**Mean nearest-neighbour distance and surface energy across films that contain iridium**

The mean nearest-neighbour distance and surface energy shown below for 12 films that contain iridium were calculated with PBE, with every run done in VASP.

```
crystal             crystal structure    film  mean nearest-neighbour distance (Å)  surface energy (J/m²)
IrTe2(001)                       Pa-3  13.1 Å                               2.6440                  0.370
Na4IrO4(001)                     I4/m   4.8 Å                               2.0897                  0.412
Li2IrReO6(11-20)                  R-3  10.3 Å                               1.8935                  1.162
GaIr2Pb(11-20)                  P-6m2   5.9 Å                               2.5844                  1.187
TiIrSi2(010)                   Pmc2_1   4.7 Å                               2.4424                  1.446
Al6Co2CuIr3(10-10)              P-3m1   7.3 Å                               2.4768                  2.016
Ir2Ru(0001)                 CdI2 type  20.1 Å                               2.6793                  2.020
ZnIr2B2(101)                   I4/mmm   8.7 Å                               2.1982                  2.112
IrO2(001)                      rutile   8.0 Å                               1.9419                  2.424
Co2Ir(11-20)                CdI2 type   5.3 Å                               2.3898                  2.450
PdIr4(100)                       C2/m   7.9 Å                               2.6227                  2.464
IrSi(100)                        Pnma   5.6 Å                               2.3617                  2.474
```

IrTe2(001) and IrSi(100) mark the lower and upper limits of the surface energy, with 0.370 J/m² and 2.474 J/m² respectively. Set against the surface energy, the mean nearest-neighbour distance of these crystals shows no evident trend. Compare IrO2(001) (surface energy 2.424 J/m², mean nearest-neighbour distance 1.9419 Å) with Co2Ir(11-20) (surface energy 2.450 J/m², mean nearest-neighbour distance 2.3898 Å). The surface energy nearly agrees, while the mean nearest-neighbour distance does not.